# Net spin moments per atom for a set of crystals that contain cobalt

Calculated net spin moments per atom are given for 7 crystals that contain cobalt. The calculations used WC and were run in FLEUR. The input structures were relaxed with PBEsol prior to this work. Mean atomic masses follow from the formula of each crystal and are not results of the calculations.

| crystal | mean atomic mass (u) | net moment per atom (μB) |
|---|---|---|
| TiCo2 (P6_3/mmc) | 55.24 | 0.20 |
| Mn2FeCoNi12 (I4/mmm) | 58.06 | 1.15 |
| FeCoNi2 (R3m) | 58.04 | 1.30 |
| Fe2CoNiB4 (Pmm2) | 34.07 | 0.15 |
| FeCoRuSi (F-43m) | 60.98 | 1.14 |
| MnCo2Ni4Pt (I4/mmm) | 75.33 | 1.15 |
| Fe3Co3Si2 (R3m) | 50.06 | 1.30 |

Within this set, the net spin moment per atom does not follow the mean atomic mass in any evident way.